Results for tin-doped crystals that contain phosphorus: maximum gap near the Fermi level and change in volume per atom

The table lists maximum gap near the Fermi level and change in volume per atom for 6 tin-doped crystals that contain phosphorus, calculated with HSE06 in the unnamed plane-wave code.

\begin{tabular}{lrrrr}
\hline
crystal & crystal structure & defect & max. gap near the Fermi level (eV) & change in volume (\%) \\
\hline
Na2Ge3P3 & C2/m & Sn-doped, cell of 48 atoms & 1.3 & 0.87 \\
CuPN2 & I-42d & Sn-doped, cell of 40 atoms & 2.6 & 3.61 \\
Na3InP2O8 & C2/m & Sn-doped, cell of 56 atoms & 2.5 & 3.19 \\
Sr2ZnBiP & P2\_1/m & Sn-doped, cell of 30 atoms & 0.6 & -0.17 \\
BP & wurtzite & Sn-doped, cell of 72 atoms & 1.6 & 2.55 \\
AuPO4 & C2/c & Sn-doped, cell of 36 atoms & 2.3 & 0.13 \\
\hline
\end{tabular}

Crystals whose maximum gap near the Fermi level is larger tend to have a larger change in volume per atom as well. Compared with Sn-doped Na2Ge3P3, Sn-doped AuPO4 has a larger maximum gap near the Fermi level (2.3 eV, 1.3 eV) and still a smaller change in volume per atom (0.13 %, 0.87 %). The largest maximum gap near the Fermi level belongs to Sn-doped CuPN2 (2.6 eV), the smallest to Sn-doped Sr2ZnBiP (0.6 eV).